Volume per atom and degree of spin polarisation near the Fermi level computed for crystals with the cubic Laves structure

Calculations with PBE in VASP 6.6.1 gave the volume per atom and degree of spin polarisation near the Fermi level of the 10 crystals with the cubic Laves structure listed here.

| crystal | volume per atom (Å³) | degree of spin polarisation (%) |
|---|---|---|
| DyAl2 | 20.5 | 68.46 |
| LuFe2 | 15.2 | 8.89 |
| LuMn2 | 15.0 | 38.92 |
| ZrFe2 | 14.5 | 15.16 |
| ZrMn2 | 14.4 | 41.88 |
| ScFe2 | 14.0 | 22.96 |
| HfCo2 | 13.5 | 34.97 |
| NbCo2 | 12.6 | 1.58 |
| Co2Mo | 12.1 | 34.30 |
| FeNi2 | 11.7 | 72.43 |

No crystal in the table exceeded DyAl2 in volume per atom, which came to 20.5 Å³, and none fell below FeNi2, at 11.7 Å³. No clear relation between the volume per atom and the degree of spin polarisation near the Fermi level appeared in this table. LuFe2 and LuMn2 had nearly the same volume per atom, 15.2 Å³ and 15.0 Å³, but clearly different values of degree of spin polarisation near the Fermi level, 8.89 % and 38.92 %. Divided into the 3 crystals that contain cobalt and the remaining ones, the table gave mean values of volume per atom of 12.7 Å³ and 15.0 Å³.